### Films that contain copper: surface energy and mean nearest-neighbour distance

All of the numbers in the following table come from calculations with SevenNet-0, run in SevenNet 0.13.0. They give the surface energy and mean nearest-neighbour distance of 12 films that contain copper.

| crystal | crystal structure | film | surface energy (J/m²) | mean nearest-neighbour distance (Å) |
|---|---|---|---|---|
| Zr4CuAg(100) | C2/m | 17.1 Å | 1.78 | 2.88 |
| NiCu(10-10) | R-3m | 5.8 Å | 1.64 | 2.43 |
| AlIn2Cu3O6(100) | C2/m | 7.0 Å | 1.51 | 1.87 |
| Al2NiCu2Ag(110) | P4mm | 6.4 Å | 1.11 | 2.50 |
| MnCu5(001) | P2/m | 6.3 Å | 1.07 | 2.55 |
| LaCu2Ge2(100) | I4/mmm | 6.3 Å | 0.96 | 2.56 |
| Ba2LuCu3O6(101) | P4/mmm | 3.6 Å | 0.65 | 2.01 |
| CuO(101) | P4_2/mmc | 10.1 Å | 0.60 | 1.90 |
| CuAu3Sn4(100) | C2/m | 5.4 Å | 0.55 | 2.69 |
| Mg2CuAgAs2(001) | P-4m2 | 19.9 Å | 0.35 | 2.73 |
| Cu2GeSe3(010) | Cc | 11.8 Å | 0.28 | 2.40 |
| CuI(10-10) | wurtzite | 3.6 Å | 0.10 | 2.53 |

If we sort the table by surface energy, Zr4CuAg(100) comes out on top with 1.78 J/m², and CuI(10-10) sits at the bottom with 0.10 J/m². The surface energy and the mean nearest-neighbour distance do not seem to follow each other in any clear way for the crystals listed.